**Computed values of band gaps for crystals of three elements**

For 7 crystals of three elements, the band gaps were calculated with MVS, using VASP 6.6.1, and are given below. Before these calculations, all structures had been relaxed with r2SCAN. The mean atomic mass in the table was not a result of the calculations but followed from the formula.

| crystal | structure | mean atomic mass (u) | band gap (eV) |
|---|---|---|---|
| Al5Sb3As2 | Imm2 | 65 | 1.60 |
| In5AsP4 | Imm2 | 77 | 1.71 |
| ZrSi3C4 | Amm2 | 28 | 1.21 |
| TiSi3C4 | Amm2 | 23 | 1.93 |
| TaNbPd2 | Pmma | 122 | 0.00 |
| Si2GeO6 | C2 | 25 | 6.06 |
| PdIrGe2 | P2_1/c | 111 | 0.00 |

Where the mean atomic mass was higher, the band gap was usually smaller. In5AsP4 and ZrSi3C4 went against this. With a mean atomic mass of 77 u, In5AsP4 exceeded ZrSi3C4, at 28 u, yet the band gap of In5AsP4 was 1.71 eV and thus larger than the 1.21 eV of ZrSi3C4. Splitting the table into the 3 crystals that contain silicon and the rest gave mean band gaps of 3.07 eV and 0.83 eV.